All values in this table were calculated with PBEsol, using Quantum ESPRESSO 7.5. It covers the lattice parameter c and density of 16 crystals of space group P2/c.

```
crystal    c (Å)  density (g/cm³)
TiSiO4    5.1256            3.905
TiNiSi4   6.0228            4.630
ZrGeO4    5.6446            5.122
HfTi3O8   5.6125            5.201
TiSiGe    4.8303            5.624
NbSnO4    5.1963            6.201
NbInO4    5.1372            6.268
InCuO     6.5597            6.366
HfTiO4    5.7355            6.366
HfNiSi4   6.2994            6.604
TaVBi2O8  6.1765            7.225
YTaO4     5.2843            7.642
InAgW2O8  5.0387            7.988
FeCo      4.8360            8.726
HfTiO     5.3457            9.917
Ta3NbC4   5.4453           12.952
```

Sorting the entries by density did not bring any order into the lattice parameter c. NbInO4 and InCuO had nearly the same density (6.268 g/cm³ and 6.366 g/cm³) but clearly different lattice parameter c: 5.1372 Å against 6.5597 Å.